For 11 films with (001) faces, the mean nearest-neighbour distance and surface energy were calculated with SevenNet-0, using SevenNet, and are listed in the table.

```
crystal,crystal structure,film,mean nearest-neighbour distance (Å),surface energy (J/m²)
Ni(001),fcc,19.3 Å,2.468,1.94
ZrRuP(001),Pnma,3.6 Å,2.441,1.66
NiPd(001),Pmmn,5.4 Å,2.515,1.46
NbC(001),rock salt,4.4 Å,2.094,1.10
MgSiO3(001),C2/c,9.9 Å,1.696,1.10
WMo2Si6(001),C222,19.9 Å,2.535,0.94
TiSiGe(001),P2/c,9.0 Å,2.546,0.94
ZrTiO4(001),I4_1/a,5.2 Å,1.897,0.70
RuS2(001),Pa-3,5.6 Å,2.221,0.53
MgMnGe(001),P4/nmm,19.3 Å,2.585,0.30
ReTeS(001),F-43m,10.2 Å,2.471,0.25
```

There is no clear connection between the surface energy and the mean nearest-neighbour distance of these crystals.